The table below lists the ionisation energy, mean nearest-neighbour distance, band gap and surface energy of 8 films that contain lead, as calculated with r2SCAN+rVV10 in the unnamed code.

```
crystal            crystal structure    film  ionisation energy (eV)  mean nearest-neighbour distance (Å)  band gap (eV)  surface energy (J/m²)
CdPbTe2(11-20)                  R-3m   4.5 Å                     5.2                               2.8496           1.30                   0.29
Pb3SeS2(010)                    Immm  12.0 Å                     4.6                               2.7634           1.52                   0.32
PbTe(110)                  rock salt   4.5 Å                     4.9                               3.0265           1.37                   0.33
CdPbSeS(11-20)                   R3m   4.2 Å                     5.3                               2.5748           1.96                   0.39
Pb5Te3Se2(11-20)                R-3m   8.9 Å                     4.9                               2.9567           1.19                   0.42
MoPbO4(001)                   I4_1/a   6.2 Å                     7.3                               1.8857           3.41                   0.43
PbSe(110)                  rock salt  13.2 Å                     4.8                               2.8781           1.16                   0.50
K2Ge2Pb2O7(10-10)                P-3  15.0 Å                     5.0                               1.9573           2.87                   0.79
```

A tendency is apparent: where the band gap is larger, the mean nearest-neighbour distance is usually smaller. The tendency is not followed by PbTe(110) and PbSe(110). Here PbTe(110) has the larger band gap, 1.37 eV compared with 1.16 eV, while its mean nearest-neighbour distance of 3.0265 Å is larger than the value of 2.8781 Å for PbSe(110). The mean nearest-neighbour distance ranges from 1.8857 Å for MoPbO4(001) to 3.0265 Å for PbTe(110).